Below are 9 crystals of three elements. For each one, the table gives band gap and effective hole mass. The values come from vdW-DF-cx calculations in VASP. The crystal structures were relaxed beforehand with PBEsol.

```
crystal  structure  band gap (eV)  hole mass (mₑ)
Li7NbO6         R3            3.8             1.2
Zn5HgS6       P3m1            1.0             0.5
Mg4AsI5      P-62m            1.2             0.9
GaIn2N3       Immm            0.3             0.6
Sc4InN5       R-3m            0.4             0.4
Sc2GaN3       Immm            0.8             0.4
GaAlAs2        R3m            0.8             0.2
Al2GaN3       Immm            2.7             0.7
Sr2SnO4     I4/mmm            2.9             1.3
```

The largest effective hole mass in the table belongs to Sr2SnO4. The smallest belongs to GaAlAs2. Crystals with a larger effective hole mass mostly have a larger band gap as well. Compare GaIn2N3 with Sc2GaN3. GaIn2N3 has the larger effective hole mass: 0.6 mₑ against 0.4 mₑ. Its band gap is smaller, though: 0.3 eV against 0.8 eV.